**How sheets that contain fluorine compare in layer spacing and band gap**

The table below lists the layer spacing and band gap of 8 sheets that contain fluorine, all calculated with r2SCAN+D3(BJ) in VASP 6.6.1.

\begin{tabular}{lrrr}
\hline
crystal & form & layer spacing (Å) & band gap (eV) \\
\hline
SrSbSe2F & 2 layers & 14.3025 & 0.00 \\
AgF2 & 2 layers & 2.8822 & 0.00 \\
SrBiS2F & 2 layers & 13.9351 & 0.92 \\
VF4 & 2 layers & 4.6816 & 1.18 \\
PbF4 & 3 layers & 3.9277 & 2.77 \\
BaSnF4 & 2 layers & 10.9002 & 3.81 \\
SnH4N2F2 & 2 layers & 4.8427 & 4.09 \\
SnF4 & 3 layers & 3.8829 & 4.30 \\
\hline
\end{tabular}

At the top stands SrSbSe2F, whose layer spacing of 14.3025 Å is the largest in the table. At the other end lies AgF2, at 2.8822 Å. Set against each other, the layer spacings and band gaps of these crystals scatter without a clear pattern.